# Calculated change in volume per atom and gap between filled and empty levels for point defects in crystals that contain magnesium

The table below lists the change in volume per atom and gap between filled and empty levels of 12 point defects in crystals that contain magnesium, which I calculated with r2SCAN in the unnamed plane-wave code.

```json
[
  {"crystal": "MgF2", "crystal structure": "P4_2/mnm", "defect": "Zn-doped, cell of 24 atoms", "change in volume (%)": 0.82, "gap between filled and empty levels (eV)": 6.815},
  {"crystal": "MgSiO3", "crystal structure": "R-3", "defect": "Sn-doped, cell of 70 atoms", "change in volume (%)": 2.70, "gap between filled and empty levels (eV)": 3.889},
  {"crystal": "MgGeP2", "crystal structure": "I-42d", "defect": "Si-doped, cell of 40 atoms", "change in volume (%)": -0.56, "gap between filled and empty levels (eV)": 1.724},
  {"crystal": "MgO", "crystal structure": "rock salt", "defect": "3.7% Nb", "change in volume (%)": 1.56, "gap between filled and empty levels (eV)": 1.378},
  {"crystal": "MgZn3Te4", "crystal structure": "Pmm2", "defect": "Sb-doped, cell of 32 atoms", "change in volume (%)": 2.91, "gap between filled and empty levels (eV)": 0.564},
  {"crystal": "Mg2InSbN4", "crystal structure": "Pmn2_1", "defect": "Cu-doped, cell of 32 atoms", "change in volume (%)": -0.39, "gap between filled and empty levels (eV)": 0.388},
  {"crystal": "MgCu2GeTe4", "crystal structure": "I-42m", "defect": "Ag-doped, cell of 40 atoms", "change in volume (%)": 1.16, "gap between filled and empty levels (eV)": 0.370},
  {"crystal": "MgHgS2", "crystal structure": "Cm", "defect": "Au-doped, cell of 32 atoms", "change in volume (%)": -0.01, "gap between filled and empty levels (eV)": 0.309},
  {"crystal": "MgSiN2", "crystal structure": "Pna2_1", "defect": "Na-doped, cell of 32 atoms", "change in volume (%)": 1.65, "gap between filled and empty levels (eV)": 0.068},
  {"crystal": "MgZnSiO4", "crystal structure": "Imma", "defect": "Al-doped, cell of 56 atoms", "change in volume (%)": 0.26, "gap between filled and empty levels (eV)": 0.000},
  {"crystal": "MgRh2O4", "crystal structure": "spinel", "defect": "In-doped, cell of 56 atoms", "change in volume (%)": 1.31, "gap between filled and empty levels (eV)": 0.000},
  {"crystal": "MgZnO2", "crystal structure": "Pmn2_1", "defect": "Al-doped, cell of 32 atoms", "change in volume (%)": 0.06, "gap between filled and empty levels (eV)": 0.000}
]
```

Plotting the change in volume per atom against the gap between filled and empty levels for these crystals gave no clear pattern.